**Values of volume per atom and band gap calculated for crystals that contain magnesium**

We calculated the volume per atom and band gap of 14 crystals that contain magnesium with r2SCAN in VASP 6.6.1 and list the results below. The mean atomic mass is independent of the calculations, being determined by the formula.

\begin{tabular}{lrrr}
\hline
crystal & volume per atom (Å³) & mean atomic mass (u) & band gap (eV) \\
\hline
MgV2ZnF10 (C2) & 12.3 & 27.3 & 0.99 \\
SrMg2O3 (Immm) & 12.2 & 30.7 & 4.09 \\
MgGeP2 (P3m1) & 22.5 & 39.7 & 0.00 \\
MgZn2SnO4 (C2/m) & 11.8 & 42.2 & 1.12 \\
Mg4Se3S (P3m1) & 25.2 & 45.8 & 3.46 \\
Mg6SbAs3 (Cm) & 22.5 & 49.2 & 1.13 \\
MgZnSe2 (P-6m2) & 23.5 & 61.9 & 0.52 \\
Mg2TeSe (R3m) & 29.8 & 63.8 & 2.37 \\
Mg3ZnTe2Se2 (Cmmm) & 23.1 & 68.9 & 0.19 \\
YMgAg (P6\_3/mmc) & 23.1 & 73.7 & 0.00 \\
Mg3InAg4 (R-3m) & 18.3 & 77.4 & 0.00 \\
MgIn2SnAs4 (Aem2) & 28.0 & 84.0 & 0.34 \\
Mg2Cd2Te3Se (Cm) & 32.6 & 91.9 & 1.76 \\
MgAg2SnTe4 (Ama2) & 33.6 & 108.6 & 0.31 \\
\hline
\end{tabular}

At the top of the volume per atom scale stands MgAg2SnTe4 with 33.6 Å³, at the bottom MgZn2SnO4 with 11.8 Å³. Ordered by volume per atom, the crystals fall roughly into the same order of mean atomic mass. The trend does not hold for Mg4Se3S relative to Mg3InAg4. The volume per atom is larger for Mg4Se3S (25.2 Å³) than for Mg3InAg4 (18.3 Å³), while the mean atomic mass is lower for Mg4Se3S (45.8 u) than for Mg3InAg4 (77.4 u).